For 15 crystals of space group P3m1 I computed the volume per atom and density with MACE-MPA-0+D3(BJ) in MACE, and the results are collected in the table below. The mean atomic mass is included for reference and follows from the formula, not from any calculation.

| crystal | mean atomic mass (u) | volume per atom (Å³) | density (g/cm³) |
|---|---|---|---|
| HgCdSe2 | 117.74 | 29.3 | 6.666 |
| Ga3InTe4 | 104.30 | 30.6 | 5.667 |
| AlIn2Sb3 | 103.65 | 32.7 | 5.267 |
| Ga2Tl2Se3S | 102.15 | 26.4 | 6.415 |
| In4Sb2AsP | 101.09 | 30.8 | 5.442 |
| AlAgTe2 | 97.51 | 26.3 | 6.148 |
| ZnPbSeS | 95.90 | 25.2 | 6.314 |
| Zn3Cd2HgSe6 | 91.28 | 25.8 | 5.864 |
| W4SeS7 | 86.56 | 18.2 | 7.899 |
| Mo4Se7S | 80.72 | 20.0 | 6.704 |
| Ga3InSe3S | 74.12 | 25.4 | 4.842 |
| GaIn2P3 | 65.38 | 24.1 | 4.508 |
| AlIn2N3 | 49.77 | 13.9 | 5.944 |
| MgZn5S6 | 45.30 | 20.0 | 3.767 |
| HfSiGe2O8 | 39.99 | 22.3 | 2.983 |

Crystals with a larger volume per atom tend to have a higher mean atomic mass as well, though the trend is not strict. One pair that goes against the trend is GaIn2P3 and W4SeS7. The volume per atom is 24.1 Å³ for GaIn2P3 and 18.2 Å³ for W4SeS7, while the mean atomic mass is 65.38 u and 86.56 u, so the mean atomic mass of GaIn2P3 is lower despite its larger volume per atom. AlIn2Sb3 has the largest volume per atom in the table at 32.7 Å³, while AlIn2N3 has the smallest at 13.9 Å³.